Calculations with PBEsol in VASP give the formation energies listed below for 16 crystals that contain tungsten. The mean atomic masses are obtained from the formulas, not from the calculations.

```json
[
  {"crystal": "FeCo4W3P4 (Pm)", "mean atomic mass (u)": 81, "formation energy (eV/atom)": -0.5568},
  {"crystal": "Nb3W2 (Fmmm)", "mean atomic mass (u)": 129, "formation energy (eV/atom)": -0.0344},
  {"crystal": "CrW2MoC4 (Cm)", "mean atomic mass (u)": 70, "formation energy (eV/atom)": -0.1568},
  {"crystal": "LaAgW2Se8 (I-4)", "mean atomic mass (u)": 104, "formation energy (eV/atom)": -0.3648},
  {"crystal": "PtWMoSi3 (Amm2)", "mean atomic mass (u)": 93, "formation energy (eV/atom)": -0.1864},
  {"crystal": "NbW3 (R-3m)", "mean atomic mass (u)": 161, "formation energy (eV/atom)": 0.4745},
  {"crystal": "CsNbWO6 (Imma)", "mean atomic mass (u)": 56, "formation energy (eV/atom)": -2.5219},
  {"crystal": "WSb2 (Pa-3)", "mean atomic mass (u)": 142, "formation energy (eV/atom)": 0.8121},
  {"crystal": "Ta2NbWP4 (P3m1)", "mean atomic mass (u)": 95, "formation energy (eV/atom)": -0.9082},
  {"crystal": "Hf2WSiO8 (I-4m2)", "mean atomic mass (u)": 58, "formation energy (eV/atom)": -2.7816},
  {"crystal": "TaWC (P3m1)", "mean atomic mass (u)": 126, "formation energy (eV/atom)": -0.3833},
  {"crystal": "Ag4WMoO8 (F-43m)", "mean atomic mass (u)": 60, "formation energy (eV/atom)": -1.1973},
  {"crystal": "NbW2Si6 (Fmmm)", "mean atomic mass (u)": 70, "formation energy (eV/atom)": -0.4940},
  {"crystal": "VIr4W3 (Imm2)", "mean atomic mass (u)": 171, "formation energy (eV/atom)": -0.2475},
  {"crystal": "Cr2WMo5N8 (Cm)", "mean atomic mass (u)": 55, "formation energy (eV/atom)": -0.6089},
  {"crystal": "W3MoO12 (P4)", "mean atomic mass (u)": 52, "formation energy (eV/atom)": -2.1563}
]
```

The highest formation energy in the table belongs to WSb2, at 0.8121 eV/atom, and the lowest to Hf2WSiO8, at -2.7816 eV/atom. The table shows a tendency for the mean atomic mass to be higher in crystals whose formation energy is higher. The tendency does not hold for every pair. For CrW2MoC4, the formation energy is higher than for TaWC (-0.1568 eV/atom and -0.3833 eV/atom), but the mean atomic mass is lower (70 u and 126 u).